**Band gaps across crystals of space group P3m1 that contain nitrogen**

For 11 crystals of space group P3m1 that contain nitrogen, band gaps were calculated with HSE06 in the unnamed code and are tabulated below. The underlying crystal structures were obtained by relaxation with PBEsol. The mean atomic mass is not a calculated result but follows from the formula.

| crystal | band gap (eV) | mean atomic mass (u) |
|---|---|---|
| Al2BN3 | 5.64 | 17.80 |
| YScAlN3 | 1.27 | 33.81 |
| Ga3AlN4 | 3.63 | 36.52 |
| ScAlAsN | 1.62 | 40.22 |
| TiNbMo2N4 | 0.00 | 48.59 |
| TiRuMo2N4 | 0.00 | 49.61 |
| Y3ScGa4In4N12 | 2.41 | 50.75 |
| GaIn5N6 | 0.87 | 60.66 |
| ScAlIn4As2N4 | 0.00 | 61.42 |
| RuW3N4 | 0.00 | 88.58 |
| Ga2In4Sb5N | 0.00 | 101.79 |

Mean atomic mass and band gap tend to move in opposite directions across the table. GaIn5N6 and TiNbMo2N4 run against this trend. The mean atomic mass of GaIn5N6 is higher (60.66 u against 48.59 u), but its band gap is larger (0.87 eV against 0.00 eV).

Y3ScGa4In4N12 and YScAlN3 also deviate, since Y3ScGa4In4N12 has the higher mean atomic mass (50.75 u vs. 33.81 u) but the larger band gap (2.41 eV vs. 1.27 eV). Crystals that contain aluminium (5 in total) average 2.43 eV in band gap, the others 0.55 eV.